The band gap, density and volume per atom shown here for 9 crystals that contain iodine are calculated values. The unnamed code was used, with PBE+D3(BJ) as the method.

| crystal | structure | band gap (eV) | density (g/cm³) | volume per atom (Å³) |
|---|---|---|---|---|
| AgBiSbI | R3m | 0.000 | 7.8 | 30.20 |
| NbPI | P-6m2 | 0.000 | 6.4 | 21.76 |
| Ni2CuI6 | C2/m | 0.000 | 6.2 | 27.84 |
| NaInI4 | P3m1 | 0.000 | 5.2 | 34.65 |
| YAgI2F2 | R3m | 0.987 | 5.1 | 26.70 |
| ScVI6 | P-31m | 0.000 | 5.0 | 35.60 |
| Ca3PbI8 | P-3m1 | 3.201 | 4.6 | 40.04 |
| Sc2I3Br3 | R3 | 2.051 | 4.4 | 33.69 |
| SbI3Cl8 | P-1 | 0.889 | 3.4 | 31.90 |

Density and band gap tend to run in opposite directions: where the density is higher, the band gap is mostly smaller. This does not hold for every pair. Ca3PbI8 has a higher density than SbI3Cl8 (4.6 g/cm³ against 3.4 g/cm³), but a larger band gap (3.201 eV against 0.889 eV). Among the listed crystals, the density is highest for AgBiSbI, at 7.8 g/cm³, and lowest for SbI3Cl8, at 3.4 g/cm³.